### Crystals that contain aluminium: calculated extinction coefficient at 589 nm and band gap

In the table, calculated values of the extinction coefficient at 589 nm and band gap are given for 17 crystals that contain aluminium. The calculations were performed with VASP at the PBEsol level.

| crystal | extinction coefficient at 589 nm | band gap (eV) |
|---|---|---|
| AlAgSe2 (I-42d) | 0.22 | 1.079 |
| Na3Al2AgB2S8 (C2) | 0.00 | 2.464 |
| Al3GaTe2Se2S2 (P1) | 0.08 | 1.771 |
| AlGa2Ag3S6 (P31c) | 0.53 | 0.980 |
| LiAlO2 (R3m) | 0.04 | 2.000 |
| Al3B3SbP2N3 (P31m) | 0.12 | 0.508 |
| Al7InAs8 (P-3m1) | 3.80 | 0.000 |
| Lu2YAlN (P4/mmm) | 3.50 | 0.000 |
| La2ScAlO6 (R-3) | 0.00 | 4.390 |
| LaAl2BiO6 (P-3m1) | 0.00 | 2.118 |
| AlN (wurtzite) | 0.00 | 4.112 |
| AlCuS2 (Pmn2_1) | 0.33 | 0.360 |
| Al2TeSeS (Cc) | 0.00 | 2.452 |
| AlAgS2 (Amm2) | 0.25 | 0.000 |
| Al2TeS2 (I4_1md) | 0.00 | 2.555 |
| AlGaTeS2 (Imm2) | 0.04 | 1.919 |
| TiAlCu6 (Pmm2) | 3.25 | 0.000 |

Crystals with a higher extinction coefficient at 589 nm tend to have a smaller band gap. AlGa2Ag3S6 goes against this: its extinction coefficient at 589 nm is higher than that of AlAgS2 (0.53 against 0.25), yet its band gap is larger (0.980 eV against 0.000 eV).

Band gaps calculated with PBEsol are usually smaller than measured ones.